### Calculated band gaps of crystals of three elements

Using VASP 6.6.1 at the mBJ level, we calculated the band gaps of 17 crystals of three elements. The results are tabulated below. All structures were first relaxed with rev-vdW-DF2 and then used unchanged in the calculations. Note on the mean atomic mass: it follows from the composition and is not an output of the calculations.

| crystal | mean atomic mass (u) | band gap (eV) |
|---|---|---|
| AlB4N5 (Cm) | 14.0 | 3.4 |
| B3PN2 (Cm) | 15.2 | 2.0 |
| AlBN2 (C2/m) | 16.5 | 4.2 |
| AlBN2 (Pmm2) | 16.5 | 4.5 |
| AlPN2 (C2/m) | 21.5 | 2.4 |
| B3SbN2 (P31m) | 30.4 | 1.9 |
| ZnSnO2 (P2_1/m) | 54.0 | 1.8 |
| Zn3SeC (R32) | 57.4 | 1.9 |
| SrSnO2 (P4mm) | 59.6 | 1.3 |
| BiFeO3 (P4mm) | 62.6 | 2.4 |
| CdSnO2 (P4/nmm) | 65.8 | 0.8 |
| AlBSb2 (Pmma) | 70.3 | 0.0 |
| ZnPbO2 (P4mm) | 76.1 | 2.4 |
| GeSnSe2 (P4mm) | 87.3 | 0.3 |
| GeSnSe2 (Pma2) | 87.3 | 0.7 |
| SnPbO2 (P4mm) | 89.5 | 1.1 |
| WMo3Se8 (Imm2) | 92.0 | 1.0 |

In terms of band gap, the extremes are AlBN2 (Pmm2) (4.5 eV) and AlBSb2 (0.0 eV). Crystals with a higher mean atomic mass generally have a smaller band gap, although the trend is not without exceptions. ZnPbO2 and ZnSnO2 go against this tendency. ZnPbO2 has the higher mean atomic mass (76.1 u against 54.0 u), yet its band gap is larger (2.4 eV against 1.8 eV). Averaged over the 6 crystals that contain nitrogen, the band gap is 3.1 eV. The remaining crystals average 1.2 eV.